# On the density, formation energy and volume per atom of crystals that contain hafnium

Calculated values of the density, formation energy and volume per atom are given below for 9 crystals that contain hafnium. They were obtained with SevenNet-0, using SevenNet. The mean atomic mass is included for comparison. It is obtained from the formula rather than from the calculations.

```
crystal         structure  mean atomic mass (u)  density (g/cm³)  formation energy (eV/atom)  volume per atom (Å³)
HfTaIr6             Fm-3m                   189             20.5                      -0.749                  15.3
Hf6C5                C2/m                   103             12.4                      -0.943                  13.8
ZrHf6MoN4            Imm2                   110             11.9                      -1.135                  15.2
Hf6C5N              P-3m1                    95             12.8                      -1.157                  12.4
HfRuPb2O6            C2/m                    79              9.8                      -1.768                  13.4
HfGeO4             P4/nbm                    53              8.4                      -2.606                  10.4
HfTiTaNbO8            P-1                    52              7.2                      -2.926                  12.0
Ba3SrZr2Hf2O12       I4mm                    62              6.8                      -3.336                  15.0
Ba2CaHf3O9          P-3m1                    66              7.6                      -3.373                  14.5
```

The density ranges from 6.8 g/cm³ for Ba3SrZr2Hf2O12 to 20.5 g/cm³ for HfTaIr6. In general, a higher formation energy is accompanied by a higher density, although the relation is not strict. Comparison of Hf6C5 with Hf6C5N shows a departure from this pattern. The formation energy of Hf6C5 is higher (-0.943 eV/atom compared with -1.157 eV/atom), whereas its density is lower (12.4 g/cm³ compared with 12.8 g/cm³). A mean density of 8.0 g/cm³ is obtained for the 5 crystals that contain oxygen, as compared with 14.4 g/cm³ for the others.